**Germanium-doped crystals: maximum gap near the Fermi level, substitution energy and change in volume per atom**

The following table gives maximum gap near the Fermi level, substitution energy and change in volume per atom for 11 germanium-doped crystals, as calculated by the unnamed code at the r2SCAN+rVV10 level.

| crystal | crystal structure | defect | max. gap near the Fermi level (eV) | substitution energy (eV) | change in volume (%) |
|---|---|---|---|---|---|
| Cd2SnO4 | Pbam | Ge-doped, cell of 28 atoms | 1.2 | 0.38 | −2.3 |
| Sb2Te2Se | R-3m | Ge-doped, cell of 35 atoms | 0.2 | 0.43 | −1.4 |
| SnS2 | CdI2 type | Ge-doped, cell of 27 atoms | 1.6 | 0.92 | −1.4 |
| Bi3SbTe5Se | Cm | Ge-doped, cell of 40 atoms | 0.5 | 0.54 | −1.3 |
| Ca2SnO4 | Pbam | Ge-doped, cell of 56 atoms | 3.5 | 0.51 | −1.2 |
| MgSe | zinc blende | Ge-doped, cell of 54 atoms | 1.8 | 3.46 | 0.7 |
| ScGa2InO6 | P-3m1 | Ge-doped, cell of 30 atoms | 2.5 | 2.41 | 1.0 |
| BaLiP | P-62m | Ge-doped, cell of 27 atoms | 1.1 | 2.08 | 1.1 |
| SiC | P3m1 | Ge-doped, cell of 70 atoms | 1.7 | 4.57 | 2.3 |
| ZnS | zinc blende | Ge-doped, cell of 32 atoms | 1.7 | 2.77 | 2.3 |
| LiNbO3 | R3c | Ge-doped, cell of 40 atoms | 1.8 | 5.09 | 3.2 |

Crystals with a higher substitution energy tend to have a larger change in volume per atom. Ge-doped SnS2 and Ge-doped Ca2SnO4 do not follow this tendency. The substitution energy of Ge-doped SnS2 is higher (0.92 eV vs. 0.51 eV), yet its change in volume per atom is smaller than that of Ge-doped Ca2SnO4 (−1.4 % vs. −1.2 %).

The defects are neutral. Their energies refer to atoms exchanged with the pure elements.